Outward shift of the neighbours and density of states near the Fermi level of molybdenum vacancies

Here we consider 10 molybdenum vacancies and report their outward shift of the neighbours and density of states near the Fermi level, which were calculated at the r2SCAN+rVV10 level with the unnamed code.

| crystal | crystal structure | defect | mean outward shift of neighbours (Å) | DOS within 0.4 eV of the Fermi level (states/eV per atom) |
|---|---|---|---|---|
| TiMo8 | I4/mmm | Mo vacancy (next to 6 Mo and 2 Ti), cell of 26 atoms | -0.03 | 0.673 |
| ReMo3Te8 | Pmm2 | Mo vacancy (site 3 of 3), cell of 23 atoms | -0.07 | 0.437 |
| V2Mo2Te7Se | P3m1 | Mo vacancy (site 1 of 2), cell of 35 atoms | -0.08 | 0.417 |
| TaMoSe4 | Cm | Mo vacancy, cell of 35 atoms | -0.17 | 0.385 |
| MoP | WC type | Mo vacancy, cell of 35 atoms | -0.04 | 0.378 |
| WMo7N8 | Pmm2 | Mo vacancy (site 5 of 5), cell of 31 atoms | 0.00 | 0.367 |
| Ti2MoSi6 | C222 | Mo vacancy, cell of 35 atoms | -0.04 | 0.331 |
| MoSnSe2S2 | P3m1 | Mo vacancy (site 2 of 2), cell of 35 atoms | 0.19 | 0.309 |
| Al5Mo | R-3c | Mo vacancy, cell of 47 atoms | 0.00 | 0.257 |
| NbMoN2 | P-6m2 | Mo vacancy, cell of 35 atoms | 0.07 | 0.193 |

In most cases, a crystal with a higher density of states near the Fermi level than another has a smaller outward shift of the neighbours. Among the departures from this tendency is the Mo vacancy in TiMo8. Its density of states near the Fermi level of 0.673 states/eV per atom exceeds the 0.385 states/eV per atom of the Mo vacancy in TaMoSe4, whereas its outward shift of the neighbours (-0.03 Å) is larger than the -0.17 Å found for the Mo vacancy in TaMoSe4.